Calculated values of maximum shift of a host atom and outward shift of the neighbours for point defects in crystals that contain tellurium

Using CP2K 2026.2 with PBE, the maximum shift of a host atom and outward shift of the neighbours were calculated for 13 point defects in crystals that contain tellurium, and the table below presents them side by side.

| crystal | crystal structure | defect | max. shift of a host atom (Å) | mean outward shift of neighbours (Å) |
|---|---|---|---|---|
| InBi2SbTe6 | – | Te vacancy (next to 4 Bi, 1 In and 1 Sb), sheet, cell of 19 atoms | 0.34 | -0.08 |
| NbRe3Te4S4 | R3m | Te vacancy (next to 3 Re), cell of 23 atoms | 0.08 | 0.02 |
| PbTe | rock salt | Te vacancy, cell of 31 atoms | 0.52 | -0.12 |
| Pb4TeSeS2 | P2/m | Te-on-S antisite (site 1 of 2), cell of 32 atoms | 0.15 | 0.14 |
| CsRbTeSe4 | Cm | Te-on-Se antisite (site 2 of 2), cell of 28 atoms | 0.14 | 0.07 |
| Ge4Te3S | Pm | Ge-on-Te antisite (site 3 of 3), cell of 32 atoms | 0.53 | -0.32 |
| SbAsTe2S | – | Sb-on-Te antisite (3-fold site), sheet, cell of 35 atoms | 0.45 | -0.22 |
| PtTe2 | CdI2 type | Te-on-Pt antisite, cell of 27 atoms | 0.27 | 0.27 |
| Sb2TeSeS | – | Te vacancy (3-fold site), sheet, cell of 19 atoms | 0.35 | -0.09 |
| Ge2Sb2Te5 | Cm | Sb-on-Te antisite (site 2 of 5), cell of 36 atoms | 0.08 | -0.02 |
| PtTeSe | P-3m1 | Se-on-Te antisite, cell of 24 atoms | 0.10 | -0.04 |
| Hg3Te2S | P3m1 | Hg vacancy (next to 4 Te), cell of 23 atoms | 0.31 | -0.28 |
| LiBTeS | Pmm2 | B vacancy, cell of 31 atoms | 0.30 | 0.29 |

A general trend links the two properties, in that a larger outward shift of the neighbours usually comes with a smaller maximum shift of a host atom. A counterexample is provided by the B vacancy in LiBTeS, whose outward shift of the neighbours of 0.29 Å is larger than the -0.02 Å of the Sb-on-Te antisite in Ge2Sb2Te5, while its maximum shift of a host atom (0.30 Å) is nevertheless larger than the 0.08 Å of the Sb-on-Te antisite in Ge2Sb2Te5.